The table below lists the density, formation energy and mean nearest-neighbour distance of 16 crystals that contain tantalum, calculated with PBEsol in VASP. The mean atomic mass is given by the formula alone, so it is not a calculated result.

| crystal | mean atomic mass (u) | density (g/cm³) | formation energy (eV/atom) | mean nearest-neighbour distance (Å) |
|---|---|---|---|---|
| Zr2Ta3NbSn2 (Pm) | 131.95 | 11.404 | -0.159 | 2.7100 |
| Sc2Ta2Al3 (P6/mmm) | 76.11 | 7.098 | -0.328 | 2.7016 |
| TaCoW2 (F-43m) | 151.89 | 16.871 | 0.080 | 2.6879 |
| TaGaAs (C2) | 108.53 | 11.348 | -0.307 | 2.6089 |
| Ta2PtW (Ama2) | 185.20 | 18.690 | -0.287 | 2.6055 |
| Ta3Si5Ge (C2) | 83.99 | 9.575 | -0.524 | 2.5647 |
| NaLiTa2Se6 (R32) | 86.57 | 6.310 | -0.696 | 2.5572 |
| Ti2TaCoSi4 (Pmmm) | 55.99 | 6.830 | -0.436 | 2.4880 |
| TaAl2CoNi2 (Amm2) | 68.54 | 9.080 | -0.439 | 2.4846 |
| Ta2NbP3 (P-6) | 91.29 | 8.638 | -0.420 | 2.4196 |
| Ta3CrC2 (P6_3/mmc) | 103.14 | 13.703 | -0.327 | 2.2699 |
| ScTaBO (P-6m2) | 63.18 | 8.794 | -1.272 | 2.2460 |
| ZrTa2C3 (P-3m1) | 81.53 | 11.784 | -0.792 | 2.2382 |
| Ba2HfTaO6 (P4/mmm) | 73.01 | 8.737 | -3.260 | 2.2147 |
| TaFeSnPbO6 (F-43m) | 65.87 | 8.687 | -1.761 | 2.1490 |
| KLiTa2O6 (R32) | 50.39 | 6.973 | -2.710 | 2.0743 |

Looking down the columns, the crystals with the larger mean nearest-neighbour distance usually also have the higher formation energy. Compare Ta3Si5Ge and Ta3CrC2: the mean nearest-neighbour distance is larger for Ta3Si5Ge (2.5647 Å, against 2.2699 Å), but the formation energy is lower (-0.524 eV/atom, against -0.327 eV/atom). ZrTa2C3 and Ba2HfTaO6 are a useful pair here: almost the same mean nearest-neighbour distance (2.2382 Å versus 2.2147 Å), but a clearly different formation energy (-0.792 eV/atom versus -3.260 eV/atom). The smallest mean nearest-neighbour distance belongs to KLiTa2O6, at 2.0743 Å. The largest belongs to Zr2Ta3NbSn2, at 2.7100 Å.